The table lists the Fermi velocities of 10 crystals that contain ruthenium, calculated with PBEsol in VASP 6.6.1. Before these calculations, each structure was relaxed with LDA. Mean atomic mass comes from the formula, not from the calculations.

| crystal | mean atomic mass (u) | mean Fermi velocity (×10⁵ m/s) |
|---|---|---|
| Ru2AsO (Pmm2) | 73.3 | 2.25 |
| Ga2PtRu (P4/mmm) | 108.9 | 7.54 |
| Al2Ru (antifluorite) | 51.7 | 7.83 |
| Ru2AsS (Pmm2) | 77.3 | 3.59 |
| Ru2SN (Pmm2) | 62.1 | 3.48 |
| Ga2NiRu (P4/mmm) | 74.8 | 5.47 |
| Ru2AsTe (Pmm2) | 101.2 | 3.70 |
| Ga2CoRu (P4/mmm) | 74.9 | 4.21 |
| Ru2AsSe (Pmm2) | 89.0 | 3.34 |
| Ga2IrRu (P4/mmm) | 108.2 | 6.43 |

The Fermi velocity ranges from 2.25 ×10⁵ m/s for Ru2AsO to 7.83 ×10⁵ m/s for Al2Ru. Knowing the mean atomic mass of a crystal in this table says little about its Fermi velocity. The 4 crystals that contain arsenic have a mean Fermi velocity of 3.22 ×10⁵ m/s, the others one of 5.83 ×10⁵ m/s.